The density and effective electron mass of crystals that contain rubidium

The table below lists the density and effective electron mass of 11 crystals that contain rubidium, all of which were calculated with LAK in VASP.

| crystal | density (g/cm³) | electron mass (mₑ) |
|---|---|---|
| RbF (rock salt) | 3.93 | 0.471 |
| CsRbSn2Br6 (P4/mmm) | 3.81 | 0.180 |
| RbCl (rock salt) | 2.84 | 0.429 |
| Rb2ClF (P4/mmm) | 3.12 | 0.474 |
| CsRbPtI6 (F-43m) | 5.10 | 0.346 |
| Rb2HgF4 (I4/mmm) | 5.10 | 0.589 |
| RbSn4P3O12 (F-43c) | 3.86 | 1.127 |
| Rb2CaMgF6 (Fm-3m) | 3.81 | 0.479 |
| CsRbPb2Br6 (P4/mmm) | 4.33 | 0.254 |
| RbMgF3 (cubic perovskite) | 4.16 | 0.469 |
| RbK2AuO (P4/mmm) | 4.08 | 0.383 |

The effective electron mass ranges from 0.180 mₑ for CsRbSn2Br6 up to 1.127 mₑ for RbSn4P3O12. No consistent trend links the density to the effective electron mass across these crystals. For the rest of the table the mean effective electron mass is 0.553 mₑ, whereas for the 3 crystals that contain caesium it is 0.260 mₑ. The density of Rb2ClF and of RbMgF3 differs clearly (3.12 g/cm³ and 4.16 g/cm³) even though their effective electron mass is nearly identical (0.474 mₑ and 0.469 mₑ).